### Calculated surface energy and mean nearest-neighbour distance, films with (001) faces

Calculated values of surface energy and mean nearest-neighbour distance for 11 films with (001) faces are given below. All runs used PET-MAD-S 1.6 in UPET.

```
crystal,crystal structure,film,surface energy (J/m²),mean nearest-neighbour distance (Å)
Mo(001),bcc,7.8 Å,3.425,2.644
Ti2N(001),rutile,6.1 Å,2.942,1.975
RhRu(001),C2/m,18.5 Å,2.694,2.625
HfC(001),rock salt,11.5 Å,1.819,2.265
Zn2C(001),P4_2/mnm,4.9 Å,1.697,1.940
VC(001),rock salt,14.6 Å,1.256,2.022
NbAl12(001),Im-3,11.4 Å,1.194,2.729
ThGe2(001),Cmcm,7.9 Å,0.970,2.746
In(001),bcc,11.4 Å,0.475,3.202
AuSn4(001),Ccce,10.0 Å,0.440,2.778
CaSe(001),rock salt,5.9 Å,0.440,2.904
```

The mean nearest-neighbour distance was largest for In(001) (3.202 Å) and smallest for Zn2C(001) (1.940 Å). Crystals with a higher surface energy mostly had a smaller mean nearest-neighbour distance. One case ran the other way: Mo(001), with the higher surface energy (3.425 J/m² against 1.697 J/m² for Zn2C(001)), had a mean nearest-neighbour distance of 2.644 Å, larger than the 1.940 Å of Zn2C(001).